Calculated density, volume per atom and density of states near the Fermi level of crystals of space group P-6m2

For 10 crystals of space group P-6m2, the density, volume per atom and density of states near the Fermi level were calculated in SIESTA at the AM05 level and are listed in the table.

| crystal | density (g/cm³) | volume per atom (Å³) | DOS within 0.2 eV of the Fermi level (states/eV per atom) |
|---|---|---|---|
| NiAuSn2 | 10.49 | 19.515 | 0.4 |
| TaMoN2 | 12.40 | 10.206 | 0.5 |
| Cd2AsF | 5.88 | 22.510 | 0.1 |
| Ni4GeSn | 9.35 | 12.606 | 0.6 |
| ZrW9 | 17.55 | 16.520 | 1.0 |
| ScV2N2Cl | 4.87 | 11.950 | 0.6 |
| Ta2NbCN2 | 12.68 | 10.799 | 0.4 |
| NbMoAs2 | 8.55 | 16.441 | 0.7 |
| NbMoN2 | 8.84 | 10.184 | 0.4 |
| ZrV9 | 6.40 | 14.257 | 1.8 |

We see no clear link between the volume per atom and the density among these crystals. Mean atomic mass (u) divided by volume per atom (Å³) gives density once multiplied by 1.6605, which converts the result to g/cm³. The highest density in the table belongs to ZrW9 (17.55 g/cm³), the lowest to ScV2N2Cl (4.87 g/cm³).